For 7 crystals that contain silver, the density, volume per atom and density of states near the Fermi level listed here come from calculations with LDA, carried out in the unnamed plane-wave code.

| crystal | structure | density (g/cm³) | volume per atom (Å³) | DOS within 0.2 eV of the Fermi level (states/eV per atom) |
|---|---|---|---|---|
| AlAgTe2 | Amm2 | 6.33 | 25.593 | 0.2 |
| AgAuSn8 | C222 | 8.60 | 24.234 | 0.5 |
| InAg4Sn2Sb | I4/mmm | 8.54 | 22.009 | 0.4 |
| GaAgTeO | R3m | 7.49 | 17.813 | 0.3 |
| Mg2AgAu | Heusler | 8.77 | 16.722 | 0.3 |
| GaAgSeO | R3m | 7.66 | 14.764 | 0.2 |
| GaAgSO | R3m | 6.87 | 13.629 | 0.1 |

Broadly speaking, a higher density goes hand in hand with a higher density of states near the Fermi level in this table. The comparison between Mg2AgAu and InAg4Sn2Sb breaks the pattern. The density is 8.77 g/cm³ for Mg2AgAu and 8.54 g/cm³ for InAg4Sn2Sb, but the density of states near the Fermi level of Mg2AgAu, 0.3 states/eV per atom, is lower than the 0.4 states/eV per atom found for InAg4Sn2Sb. Of all the crystals listed, Mg2AgAu has the highest density, namely 8.77 g/cm³, and AlAgTe2 the lowest, namely 6.33 g/cm³. The series GaAgSO 6.87 g/cm³, GaAgSeO 7.66 g/cm³, GaAgTeO 7.49 g/cm³ shows no steady trend in the density as one element is swapped for its heavier group neighbours.